This table reports the maximum gap near the Fermi level and maximum shift of a host atom of 6 point defects in crystals that contain hafnium, calculated with PBEsol using GPAW 26.7.0.

```
crystal	crystal structure	defect	max. gap near the Fermi level (eV)	max. shift of a host atom (Å)
Zr3HfO8	I-42m	Hf-on-Zr antisite (site 2 of 2), cell of 24 atoms	4.174	0.02
Cs2HfCl6	Fm-3m	Cs vacancy, cell of 35 atoms	4.073	0.04
HfGe2N4	R3m	Ge-on-Hf antisite (6-fold site), cell of 28 atoms	1.097	0.12
Sr2HfTiO6	I4/m	Hf-on-Ti antisite, cell of 40 atoms	2.927	0.14
HfSiC2	R3m	Si-on-Hf antisite, cell of 28 atoms	1.221	0.22
HfSiGe4N8	C2/m	N vacancy (next to 3 Ge and 1 Hf), cell of 27 atoms	0.713	0.24
```

- Moving to entries with a larger maximum shift of a host atom, one usually finds that the maximum gap near the Fermi level is smaller.
- This does not hold for the Hf-on-Ti antisite in Sr2HfTiO6 compared with the Ge-on-Hf antisite in HfGe2N4. With a larger maximum shift of a host atom, 0.14 Å versus 0.12 Å, the Hf-on-Ti antisite in Sr2HfTiO6 nonetheless has a larger maximum gap near the Fermi level, 2.927 eV versus 1.097 eV.
- The smallest maximum gap near the Fermi level is found for the N vacancy in HfSiGe4N8 (0.713 eV), the largest maximum gap near the Fermi level for the Hf-on-Zr antisite in Zr3HfO8 (4.174 eV).